Below are 11 films that contain nitrogen. Their electron affinity and ionisation energy were calculated with PBE. The program was VASP. These calculations start from structures relaxed with r2SCAN.

| crystal | crystal structure | film | electron affinity (eV) | ionisation energy (eV) |
|---|---|---|---|---|
| YAl2N3(100) | P2_1/m | 11.1 Å | 2.76 | 2.9 |
| YN(110) | rock salt | 10.3 Å | 2.29 | 2.9 |
| Sc2GaN3(100) | Cmc2_1 | 16.1 Å | 1.89 | 2.9 |
| Sc4AlGaN6(010) | C2/m | 13.8 Å | 2.70 | 3.3 |
| YSc4N5(001) | I4/m | 9.1 Å | 3.18 | 3.4 |
| KH2N(100) | P4_2/ncm | 12.4 Å | 1.45 | 3.5 |
| ScAlIn2N4(010) | Cm | 8.5 Å | 3.64 | 4.8 |
| InN(110) | zinc blende | 7.1 Å | 4.59 | 5.2 |
| Al2PN(11-20) | P3m1 | 6.9 Å | 3.72 | 5.3 |
| GaAlN2(100) | P-4m2 | 11.0 Å | 3.55 | 5.5 |
| NaNO2(010) | Imm2 | 5.4 Å | 3.86 | 6.4 |

No crystal in the table has an electron affinity above that of InN(110), which is 4.59 eV. No crystal has one below that of KH2N(100), which is 1.45 eV. The ionisation energy and the electron affinity tend to rise together. There may be exceptions. An exception is KH2N(100). Its ionisation energy of 3.5 eV is higher than the 2.9 eV of YAl2N3(100). Its electron affinity of 1.45 eV is smaller than the 2.76 eV of YAl2N3(100).